# Films that contain germanium, calculated minimum direct gap and electron affinity

This page collects calculated minimum direct gap and electron affinity for 11 films that contain germanium. The calculations used LDA in SIESTA 5.4.2.

| crystal | crystal structure | film | minimum direct gap (eV) | electron affinity (eV) |
|---|---|---|---|---|
| GeO2(0001) | P3_121 | 11.2 Å | 2.795 | 5.590 |
| Ge3Sn(11-20) | P3m1 | 6.3 Å, H-capped | 1.974 | 3.197 |
| Ge5S4O6(0001) | – | 10 Å, S at the surface | 1.773 | 4.235 |
| GeSn(100) | Pmna | 8.6 Å, H-capped | 0.770 | 3.886 |
| GeSn2C(11-20) | P3m1 | 7.9 Å | 0.612 | 4.290 |
| Ge2TeS(11-20) | R3m | 10.0 Å | 0.608 | 4.279 |
| GeSnTeSe(11-20) | R3m | 6.3 Å | 0.530 | 4.277 |
| MgGeAs2(110) | I-42d | 6.3 Å | 0.420 | 4.758 |
| VGe2Sb(11-20) | R3m | 3.6 Å | 0.400 | 4.582 |
| CaSiGe(11-20) | R3m | 9.7 Å | 0.324 | 3.101 |
| Ge2SnTe3(11-20) | – | 13 Å, Sn at the surface | 0.218 | 4.189 |

The largest electron affinity in the table belongs to GeO2(0001), at 5.590 eV. The smallest belongs to CaSiGe(11-20), at 3.101 eV. The electron affinity does not follow the minimum direct gap in any obvious way.